## A computational survey of formation energy and minimum direct gap in crystals of space group C2/m that contain nitrogen

We report the formation energy and minimum direct gap of 6 crystals of space group C2/m that contain nitrogen. All values were obtained from LDA calculations performed with Quantum ESPRESSO.

| crystal | formation energy (eV/atom) | minimum direct gap (eV) |
|---|---|---|
| Sc2AlN3 | −2.004 | 1.18 |
| Sc2GaN3 | −1.633 | 1.02 |
| Y6GaInN8 | −1.595 | 0.84 |
| Sc2InN3 | −1.531 | 0.96 |
| Ba8Bi4NF | −1.319 | 0.25 |
| ScGaN2 | −1.288 | 1.34 |

Within this table, no clear relation between the formation energy and the minimum direct gap is apparent. In the series Sc2AlN3 1.18 eV, Sc2GaN3 1.02 eV, Sc2InN3 0.96 eV, where a single element is replaced by the next member of its group, the minimum direct gap decreases at every step.